Computed volume per atom and density of crystals of four elements

The table lists volume per atom and density for 16 crystals of four elements, all calculated with PBEsol in Quantum ESPRESSO 7.5.

<table>
<tr><th>crystal</th><th>structure</th><th>volume per atom (Å³)</th><th>density (g/cm³)</th></tr>
<tr><td>Al3Ga2Sb2As3</td><td>R3m</td><td>25.3</td><td>4.5</td></tr>
<tr><td>Zr2ZnAl2Ni</td><td>C2/m</td><td>16.4</td><td>6.1</td></tr>
<tr><td>Cs2CrFeCl6</td><td>C2/m</td><td>25.9</td><td>3.8</td></tr>
<tr><td>TiNbPb2O6</td><td>Pmm2</td><td>12.7</td><td>8.5</td></tr>
<tr><td>BaSrZnAs2</td><td>P3m1</td><td>28.3</td><td>5.2</td></tr>
<tr><td>Cs2NaSbCl6</td><td>P4/mmm</td><td>31.0</td><td>3.3</td></tr>
<tr><td>ZrHf2TiN4</td><td>P2/m</td><td>11.0</td><td>10.4</td></tr>
<tr><td>RbNaBi2F8</td><td>P2/m</td><td>16.7</td><td>5.6</td></tr>
<tr><td>ZnIn2SiO6</td><td>P4/mmm</td><td>10.2</td><td>6.8</td></tr>
<tr><td>GaInAsN</td><td>P3m1</td><td>18.8</td><td>6.0</td></tr>
<tr><td>Y3Sc2GaN6</td><td>P2/m</td><td>12.7</td><td>5.6</td></tr>
<tr><td>ZrSiGeC</td><td>P3m1</td><td>18.1</td><td>4.7</td></tr>
<tr><td>Zn3CdHg2O6</td><td>Cm</td><td>14.1</td><td>7.9</td></tr>
<tr><td>YMg2PC</td><td>P4mm</td><td>17.7</td><td>3.4</td></tr>
<tr><td>BaSrCuP2</td><td>Cmc2_1</td><td>26.0</td><td>4.5</td></tr>
<tr><td>HfZnAl4N6</td><td>Cm</td><td>11.3</td><td>5.3</td></tr>
</table>

On the whole, a higher density went with a smaller volume per atom in this table. The comparison of BaSrZnAs2 with YMg2PC ran the other way. With 5.2 g/cm³ against 3.4 g/cm³, BaSrZnAs2 had the higher density, yet its volume per atom of 28.3 Å³ was larger than the 17.7 Å³ of YMg2PC. Density is the mean atomic mass divided by the volume per atom. For BaSrZnAs2 the mean atomic mass was 88.03 u, against 36.10 u for YMg2PC, which made BaSrZnAs2 denser despite its larger volume per atom. Zr2ZnAl2Ni and HfZnAl4N6 were a further exception: Zr2ZnAl2Ni had the higher density (6.1 g/cm³ against 5.3 g/cm³), yet its volume per atom was larger than that of HfZnAl4N6 (16.4 Å³ against 11.3 Å³). Compared with HfZnAl4N6, the crystal Zr2ZnAl2Ni had the larger volume per atom and still the higher density. This followed from density being mean atomic mass over volume per atom: the atoms of Zr2ZnAl2Ni averaged 60.08 u and those of HfZnAl4N6 36.32 u. Crystals that contain oxygen, 3 in all, averaged 7.7 g/cm³ in density, against 5.3 g/cm³ for the remaining ones.